The following table holds outward shift of the neighbours, gap between filled and empty levels, defect formation energy and maximum shift of a host atom of 7 point defects in crystals that contain zinc, as computed with PBEsol in the unnamed plane-wave code.

| crystal | crystal structure | defect | mean outward shift of neighbours (Å) | gap between filled and empty levels (eV) | defect formation energy (eV) | max. shift of a host atom (Å) |
|---|---|---|---|---|---|---|
| MgZn6Te7 | R3m | Te vacancy (site 3 of 7), cell of 41 atoms | -0.39 | 0.98 | 3.2 | 0.92 |
| MgZnCd2S4 | P3m1 | S vacancy (next to 1 Mg and 3 Zn), cell of 31 atoms | -0.04 | 1.13 | 3.9 | 0.66 |
| ZnCdC2O6 | R-3 | O vacancy, cell of 39 atoms | -0.11 | 2.92 | 4.4 | 0.57 |
| ScZnAlO4 | R3m | O vacancy (next to 1 Al and 3 Zn), −3% biaxial strain in the (0001) plane, cell of 27 atoms | -0.14 | 2.69 | 3.9 | 0.28 |
| Mg2Zn3TeSe4 | R3m | Te-on-Se antisite (site 4 of 4), cell of 40 atoms | 0.14 | 0.57 | 1.0 | 0.15 |
| Zn3CdAs8 | C222 | Zn vacancy (site 2 of 2), cell of 23 atoms | 0.01 | 0.00 | 1.9 | 0.08 |
| MgZnO2 | P3m1 | Mg-on-Zn antisite, cell of 36 atoms | -0.01 | 1.88 | -2.4 | 0.03 |

The table shows the outward shift of the neighbours mostly running against the maximum shift of a host atom: larger maximum shift of a host atom, smaller outward shift of the neighbours. Compare the S vacancy in MgZnCd2S4 with the O vacancy in ScZnAlO4: the maximum shift of a host atom of the S vacancy in MgZnCd2S4 is larger (0.66 Å against 0.28 Å), and still its outward shift of the neighbours is larger, at -0.04 Å against -0.14 Å. Likewise, the comparison of the Te-on-Se antisite in Mg2Zn3TeSe4 with the Mg-on-Zn antisite in MgZnO2 runs against the tendency. The Te-on-Se antisite in Mg2Zn3TeSe4 has the larger maximum shift of a host atom, 0.15 Å compared with 0.03 Å, but its outward shift of the neighbours of 0.14 Å is larger than the -0.01 Å we compute for the Mg-on-Zn antisite in MgZnO2. The outward shift of the neighbours is largest for the Te-on-Se antisite in Mg2Zn3TeSe4 (0.14 Å) and smallest for the Te vacancy in MgZn6Te7 (-0.39 Å). The defects are neutral, and their energies refer to atoms exchanged with the pure elements.